Sheets that contain molybdenum: ionisation energy and mean nearest-neighbour distance

I computed ionisation energy and mean nearest-neighbour distance for 9 sheets that contain molybdenum with r2SCAN, using GPAW 26.7.0. The results are in the table.

\begin{tabular}{lrr}
\hline
crystal & ionisation energy (eV) & mean nearest-neighbour distance (Å) \\
\hline
WMoTe2S2 & 5.3 & 2.5150 \\
Mo2TeSe3 & 5.4 & 2.5591 \\
Mo2TeSe2S & 5.4 & 2.5041 \\
MoSe2 & 5.6 & 2.5309 \\
Nb2WMoSe8 & 5.6 & 2.5487 \\
WMoSe2S2 & 5.7 & 2.4444 \\
WMoSeS3 & 5.9 & 2.4234 \\
Mo2SeS3 & 6.0 & 2.4238 \\
MoO3 & 9.0 & 1.7501 \\
\hline
\end{tabular}

- The mean nearest-neighbour distance is largest for Mo2TeSe3, with 2.5591 Å, and smallest for MoO3, with 1.7501 Å.
- A larger mean nearest-neighbour distance tends to go with a lower ionisation energy, though not in every case.
- One exception: MoSe2 has a larger mean nearest-neighbour distance than Mo2TeSe2S, 2.5309 Å against 2.5041 Å, but its ionisation energy is higher, 5.6 eV against 5.4 eV.